Change in volume per atom, maximum atomic spin moment, maximum gap near the Fermi level and distance to the site's neighbours: calculated values for point defects in crystals that contain oxygen

Below are the change in volume per atom, maximum atomic spin moment, maximum gap near the Fermi level and distance to the site's neighbours of 13 point defects in crystals that contain oxygen. Each value was computed with PBE in VASP.

```
crystal    crystal structure                                          defect  change in volume (%)  max. spin moment of an atom (μB)  max. gap near the Fermi level (eV)  mean distance to neighbours (Å)
ScAlO3                   R3c                      Cd-doped, cell of 40 atoms                   5.0                               0.1                               4.269                            2.231
AlGaO3                   R3c                      Cd-doped, cell of 40 atoms                   2.2                               0.1                               3.126                            2.232
ScAlGa2O6                 R3                      Hg-doped, cell of 40 atoms                   4.6                               0.1                               2.511                            2.298
HfSiO4                P6_3mc                                        16.7% In                   1.0                               0.1                               4.265                            2.018
SiGeN2O                   Cm                       B-doped, cell of 30 atoms                  −2.9                               0.2                               3.143                            1.564
Ti2GaCuO6                 R3                      Hg-doped, cell of 40 atoms                   3.5                               0.2                               1.149                            2.335
Zr3N2O3               Cmc2_1                                         12.5% C                   0.6                               0.3                               1.841                            2.233
WO3                   P4/nmm                       N-doped, cell of 32 atoms                   0.3                               0.4                               0.298                            1.799
HfO2                P4_2/nmc  12.5% N, +1% biaxial strain in the (001) plane                   3.1                               0.5                               2.881                            2.143
MgZn3O4                P-43m                                        16.7% Cu                  −0.4                               0.6                               0.375                            2.010
SrTiO3      cubic perovskite                                           25% V                  −1.3                               0.7                               1.245                            1.935
BaTiO3                  Amm2                      Fe-doped, cell of 30 atoms                  −0.4                               3.0                               0.768                            1.913
Ti2MnNiO6                 R3                      Cr-doped, cell of 40 atoms                   0.2                               4.3                               0.517                            2.024
```

There is a general tendency for the distance to the site's neighbours to be larger where the change in volume per atom is larger. Compare HfO2 with 12.5% N (change in volume per atom 3.1 %, distance to the site's neighbours 2.143 Å) with Zr3N2O3 with 12.5% C (change in volume per atom 0.6 %, distance to the site's neighbours 2.233 Å). The change in volume per atom is larger for HfO2 with 12.5% N, but the distance to the site's neighbours is smaller, contrary to the tendency. The mean distance to the site's neighbours is 2.288 Å for the 3 crystals that contain gallium and 1.987 Å for all others. No crystal in the table exceeds the distance to the site's neighbours of Hg-doped Ti2GaCuO6, which is 2.335 Å, and none falls below that of B-doped SiGeN2O, which is 1.564 Å.